Calculated defect formation energy and maximum shift of a host atom of point defects in crystals that contain silicon

The table covers 6 point defects in crystals that contain silicon. Its columns give the defect formation energy and maximum shift of a host atom. Every value comes from a calculation with PET-OMat-S in UPET.

| crystal | crystal structure | defect | defect formation energy (eV) | max. shift of a host atom (Å) |
|---|---|---|---|---|
| TaSiC2 | P6_3mc | Ta-on-Si antisite, cell of 32 atoms | 0.296 | 0.14 |
| Si3Ge4Sn | P-4m2 | Ge-on-Sn antisite, cell of 32 atoms | −0.248 | 0.13 |
| CoNi2Si6 | Immm | Si-on-Ni antisite, cell of 36 atoms | 3.395 | 0.12 |
| Mg2SiO4 | Imma | Li interstitial, cell of 29 atoms | 1.461 | 0.12 |
| ScNi2Si2 | I4/mmm | Ni-on-Si antisite, cell of 25 atoms | 1.256 | 0.05 |
| WMoSi2 | P-6m2 | Mo-on-W antisite, cell of 36 atoms | −0.465 | 0.01 |

Here the maximum shift of a host atom does not follow the defect formation energy in any clear pattern. In defect formation energy, the Si-on-Ni antisite in CoNi2Si6 leads the table with 3.395 eV. The Mo-on-W antisite in WMoSi2 comes last with −0.465 eV.